This table gives the densities of states near the Fermi level of 9 crystals of space group I4/mmm as calculated with MS-B86bl in VASP 6.6.1. The structures used here had been relaxed beforehand with a different method, r2SCAN. The mean atomic mass is given for reference and is obtained from the formula alone.

```
crystal,mean atomic mass (u),DOS within 0.2 eV of the Fermi level (states/eV per atom)
Cu3Pb,99.46,0.281
MnCo5Ni2,58.37,0.511
MnCo5Pd2,70.31,0.487
Cr2Al,43.66,0.763
InCu2,80.64,0.223
MnCo5Pt2,92.47,0.496
InAu3Sb2,158.21,0.414
PdPt2,165.53,1.826
Nb8Sn,95.77,1.117
```

The density of states near the Fermi level and the mean atomic mass show no clear relation in this table. The density of states near the Fermi level spans from 0.223 states/eV per atom for InCu2 to 1.826 states/eV per atom for PdPt2.